**Comparing formation energy and density among crystals of space group P2/m**

Below, 9 crystals of space group P2/m are compared by their formation energy and density, each calculated with PBE as implemented in VASP.

```
crystal     formation energy (eV/atom)  density (g/cm³)
SrCaAl4Si4                      −0.297            2.623
YSc5N6                          −1.852            4.558
NaCrWS4                         −0.706            4.594
SnPbPBr                         −0.359            6.241
GeBiSbTe4                        0.005            6.907
W3MoSi8                         −0.377            8.838
NaLiIr2O4                       −0.982            9.072
Co2PdPtO4                       −0.861            9.527
PtW3                             0.099           19.259
```

The formation energy does not follow the density in any clear way across this set. The 3 crystals that contain tungsten have a mean density of 10.897 g/cm³, compared with 6.488 g/cm³ for the rest. Compare YSc5N6 (density 4.558 g/cm³, formation energy −1.852 eV/atom) with NaCrWS4 (density 4.594 g/cm³, formation energy −0.706 eV/atom): nearly equal in density, yet clearly apart in formation energy.

Because PBE usually overestimates volumes slightly, the densities it gives are usually slightly too low.